Calculated shear modulus and elastic constant C12 for crystals of space group P-6m2

This table lists the shear modulus and elastic constant C12 of 14 crystals of space group P-6m2. We calculate all values with PBEsol in the unnamed code.

\begin{tabular}{lrr}
\hline
crystal & shear modulus (GPa) & C12 (GPa) \\
\hline
K2ZnCdAs2 & 19 & 39 \\
Ba2Ag2AsP & 34 & 39 \\
Al3Cd & 24 & 60 \\
WP2 & 84 & 76 \\
Hf4BiAsP2 & 77 & 89 \\
CdAgN & 21 & 91 \\
Ni2SbAs & 47 & 116 \\
Lu2GaInO6 & 66 & 135 \\
HfTiN2 & 158 & 156 \\
Sc2GaInO6 & 65 & 168 \\
TaRuWC & 135 & 187 \\
NbMoN2 & 197 & 190 \\
VW3N4 & 211 & 197 \\
ZrTaNb2N4 & 200 & 201 \\
\hline
\end{tabular}

Averaged over the 3 crystals that contain cadmium, the elastic constant C12 comes to 63 GPa. The other crystals give a mean of 141 GPa. In most cases, a crystal whose elastic constant C12 is higher also has a higher shear modulus. Ni2SbAs breaks the pattern relative to WP2. Its elastic constant C12 is higher (116 GPa against 76 GPa), while its shear modulus is lower (47 GPa against 84 GPa).